For 13 films that contain phosphorus, the band gap, mean nearest-neighbour distance, surface energy and work function below were computed with PBEsol using GPAW 26.7.0.

```
crystal        crystal structure    film  band gap (eV)  mean nearest-neighbour distance (Å)  surface energy (J/m²)  work function (eV)
YCuAsP(100)               P4/nmm   5.7 Å            0.0                                2.523                   1.53                4.40
Ba2P(10-11)                 R-3m   3.9 Å            0.0                                3.025                   0.42                2.47
VP(10-10)              NiAs type   5.4 Å            0.0                                2.340                   1.87                4.91
Co2AsP(010)               Pmn2_1  15.6 Å            0.0                                2.235                   1.89                4.84
Nb2AsP(100)                 Pmm2   8.4 Å            0.0                                2.503                   2.65                4.65
B2PN(11-20)                  R3m   4.3 Å            0.0                                1.609                   1.11                5.50
BaZrPI(11-20)                R3m   8.1 Å            0.0                                2.758                   0.58                2.28
In2AsP(11-20)               R-3m   7.8 Å            0.0                                2.639                   0.66                4.79
TaAsP(100)                  C2/m   4.0 Å            0.0                                2.511                   1.34                5.19
HfCu2P2(0001)              P-3m1  18.3 Å            0.0                                2.330                   0.76                4.55
ScP(110)               rock salt   7.4 Å            0.0                                2.552                   1.70                4.20
TaNbAsP(010)                  Cm   8.4 Å            0.0                                2.485                   2.77                4.58
Na3P(10-10)             P6_3/mmc  17.1 Å            0.0                                2.779                   0.82                3.03
```

The mean nearest-neighbour distance ranges from 1.609 Å for B2PN(11-20) to 3.025 Å for Ba2P(10-11). Crystals with a larger work function mostly have a smaller mean nearest-neighbour distance.

Compare TaAsP(100) and HfCu2P2(0001): the work function is 5.19 eV against 4.55 eV, so larger for TaAsP(100), but the mean nearest-neighbour distance of TaAsP(100), 2.511 Å, is larger than the 2.330 Å of HfCu2P2(0001). A further exception concerns In2AsP(11-20) and YCuAsP(100). Although the work function of In2AsP(11-20) is larger (4.79 eV against 4.40 eV), its mean nearest-neighbour distance is larger (2.639 Å against 2.523 Å).